Calculated volume per atom, maximum atomic spin moment and lattice parameter c, crystals of space group P4/mbm that contain carbon

9 crystals of space group P4/mbm that contain carbon, each with its volume per atom, maximum atomic spin moment and lattice parameter c. The numbers come from my PBE calculations in VASP.

```
crystal,volume per atom (Å³),max. spin moment of an atom (μB),c (Å)
V3Ir5C2,12.73,0.00,2.767
Mg2Mn5GeC2,11.39,1.74,2.802
Mg2FeIr5C2,12.95,2.84,2.866
NiW2C2,10.29,0.00,2.877
Sc3Fe4IrC2,12.40,0.39,2.901
V2CrC2,9.06,0.00,2.925
Sc2MnRh5C2,13.23,3.70,3.106
Nb2CoC2,10.71,0.22,3.242
CoW2C2,10.21,0.00,3.667
```

- Of all entries, Sc2MnRh5C2 has the largest volume per atom (13.23 Å³) and V2CrC2 the smallest (9.06 Å³).
- The volume per atom and the maximum atomic spin moment tend to rise together in this table.
- One exception: V3Ir5C2 has a larger volume per atom than Nb2CoC2, 12.73 Å³ against 10.71 Å³, but its maximum atomic spin moment is smaller, 0.00 μB against 0.22 μB.
- The 3 crystals that contain iridium have a mean volume per atom of 12.69 Å³. The others average 10.82 Å³.